The following table holds calculated change in volume per atom, distance to the site's neighbours and density of states near the Fermi level for 10 point defects in crystals that contain germanium. The calculations used rev-vdW-DF2 and were run in VASP 6.6.1.

| crystal | crystal structure | defect | change in volume (%) | mean distance to neighbours (Å) | DOS within 0.4 eV of the Fermi level (states/eV per atom) |
|---|---|---|---|---|---|
| CdSiGe2Te5 | P3m1 | Li-doped, cell of 36 atoms | −1.46 | 2.881 | 0.54 |
| AuGe2SbTe5 | P3m1 | Pb-doped, cell of 36 atoms | 0.59 | 3.188 | 0.51 |
| ScGe2BiTe5 | R3m | 25% Al | −1.31 | 2.753 | 0.32 |
| GaGe2SbTe5 | P3m1 | 12.5% In | 0.93 | 3.029 | 0.32 |
| Sc2GeTe4 | R3m | 25% P | −9.71 | 2.477 | 0.29 |
| GeSe2 | CdI2 type | 12.5% P | 1.72 | 2.478 | 0.28 |
| Si4Ge3Sn | P3m1 | 25% Al | 3.31 | 2.476 | 0.25 |
| Si2GeSn | P3m1 | 25% Ga | 1.37 | 2.498 | 0.22 |
| Si2GeSnC2 | P3m1 | 25% Ga | −0.47 | 2.304 | 0.13 |
| ScGeSbTe4 | R3m | P-doped, cell of 28 atoms | −2.30 | 2.566 | 0.13 |

In most cases, where the density of states near the Fermi level is higher, the distance to the site's neighbours is larger too. Sc2GeTe4 with 25% P and P-doped ScGeSbTe4 go against this tendency: Sc2GeTe4 with 25% P has the higher density of states near the Fermi level of the two (0.29 states/eV per atom against 0.13 states/eV per atom), yet its distance to the site's neighbours, 2.477 Å, is smaller than that of P-doped ScGeSbTe4, 2.566 Å. Averaged over the 3 crystals that contain tin, the density of states near the Fermi level is 0.20 states/eV per atom. Over the remaining crystals it is 0.34 states/eV per atom.